The table below collects the maximum zone-centre phonon frequency without LO shift and elastic constant C44 for 11 crystals that contain tungsten, computed with SevenNet-l3i5 in SevenNet 0.13.0.

```
crystal            max. phonon at Γ, no LO shift (cm⁻¹)  C44 (GPa)
WN (wurtzite)                                       701       34.5
Ta5WN6 (P-31m)                                      658      126.1
CsSrNbWO6 (F-43m)                                   594       46.6
GaW3C (Pm-3m)                                       505       31.6
TiAl3Ni3W (R3m)                                     329       38.5
AlNiWMo (F-43m)                                     252        3.9
CoNi3W8 (Pm-3m)                                     252       30.0
NiW2 (fluorite)                                     228       11.9
RuW7 (Im-3m)                                        213      108.7
NbW3 (Fm-3m)                                        147       80.5
TaFe2W (Heusler)                                    134       79.3
```

Nothing in the table has an elastic constant C44 above that of Ta5WN6, 126.1 GPa, or below that of AlNiWMo, 3.9 GPa. Knowing the elastic constant C44 of one of these crystals wouldn't let us guess its maximum zone-centre phonon frequency without LO shift with any confidence. Averaging the elastic constant C44 over the 4 crystals that contain nickel gives 21.1 GPa. Over the others it gives 72.5 GPa.